# Crystals of space group P3m1 that contain phosphorus compared by formation energy, mean nearest-neighbour distance and density

The rows hold 6 crystals of space group P3m1 that contain phosphorus. Their formation energy, mean nearest-neighbour distance and density are calculated values, obtained with PBE in VASP. The mean atomic mass was not computed. It is read off the chemical formula. Slightly large volumes and slightly low densities are usual for PBE. Whether each of these crystals can be made is not shown by such calculations. Some are purely hypothetical.

```
crystal,formation energy (eV/atom),mean nearest-neighbour distance (Å),mean atomic mass (u),density (g/cm³)
AlIn2SbP2,-0.21,2.53,73.4,4.4
AlInBiP,-0.02,2.62,95.4,5.4
Al3Sb3As5P,-0.06,2.54,71.0,4.1
MgSiP2,-0.23,2.29,28.6,2.2
In8Sb4AsP3,-0.12,2.67,98.3,5.1
GaB2P3,-0.18,2.03,30.7,3.5
```

No crystal in the table exceeds AlInBiP in formation energy, at -0.02 eV/atom. None falls below MgSiP2, at -0.23 eV/atom. Crystals with a higher formation energy tend to have a higher density.

Al3Sb3As5P breaks the tendency. With -0.06 eV/atom, its formation energy is higher than the -0.21 eV/atom of AlIn2SbP2. Its density of 4.1 g/cm³ is lower than the 4.4 g/cm³ of AlIn2SbP2. Split the table. The 3 crystals that contain aluminium average -0.10 eV/atom in formation energy, the remaining ones -0.18 eV/atom.